Calculated density, mean nearest-neighbour distance and maximum zone-centre phonon frequency without LO shift of crystals that contain cadmium

This table gives the density, mean nearest-neighbour distance and maximum zone-centre phonon frequency without LO shift of 9 crystals that contain cadmium. The values come from CHGNet 0.3.0 calculations run in the chgnet package. The mean atomic mass is not a result of the calculations. It follows from the formula.

```
crystal      structure  mean atomic mass (u)  density (g/cm³)  mean nearest-neighbour distance (Å)  max. phonon at Γ, no LO shift (cm⁻¹)
InCd           WC type                 113.6            7.448                                3.268                                  37.1
ZnCdTe2          P-4m2                 108.2            5.482                                2.735                                 126.9
ZnCd3Se4            Pm                  89.8            5.287                                2.587                                 164.5
CdO        zinc blende                  64.2            6.223                                2.233                                 316.0
La2TiCdO6        Fm-3m                  53.4            6.489                                2.144                                 827.0
GaInCdO4           R3m                  51.6            6.412                                2.069                                 534.6
MgCdCo4O6         P3m1                  39.0            4.990                                2.006                                 413.6
CaCdCo4O8        F-43m                  36.9            5.545                                1.986                                 605.3
ZnCdW2O8            P2                  56.1            7.488                                1.933                                 826.8
```

As a rule, a larger mean nearest-neighbour distance comes with a higher mean atomic mass. The trend is clear but not strict. GaInCdO4 and ZnCdW2O8 go against this tendency. GaInCdO4 has the larger mean nearest-neighbour distance of the two (2.069 Å against 1.933 Å). Yet its mean atomic mass is lower (51.6 u against 56.1 u).